Surface energy, density of states near the Fermi level and work function of 8 films with (101) faces, from PBEsol calculations in GPAW 26.7.0.

```
crystal        crystal structure    film  surface energy (J/m²)  DOS within 0.2 eV of the Fermi level (states/eV per atom)  work function (eV)
FePt(101)                 P4/mmm   6.5 Å                  2.103                                                      0.919               5.134
WSi2(101)                 I4/mmm   8.9 Å                  2.434                                                      0.442               5.071
LaCo2P2(101)              I4/mmm   3.5 Å                  1.573                                                      0.919               4.529
LaMn2Ge2(101)             I4/mmm   7.5 Å                  1.607                                                      0.783               4.393
Al4CuPt(101)              P4/mmm  13.4 Å                  1.352                                                      0.398               4.332
BaRu2P2(101)              I4/mmm  11.4 Å                  1.595                                                      0.545               4.308
VSb2(101)                 I4/mcm   8.4 Å                  0.896                                                      0.813               4.211
ZnIn2(101)                I4/mcm  10.5 Å                  0.612                                                      0.446               4.011
```

WSi2(101) tops the table in surface energy with 2.434 J/m², and ZnIn2(101) comes last with 0.612 J/m². Where surface energy is higher, work function is mostly larger as well. WSi2(101) and FePt(101) go against this. WSi2(101) has the higher surface energy (2.434 J/m² against 2.103 J/m²) but a smaller work function (5.071 eV against 5.134 eV).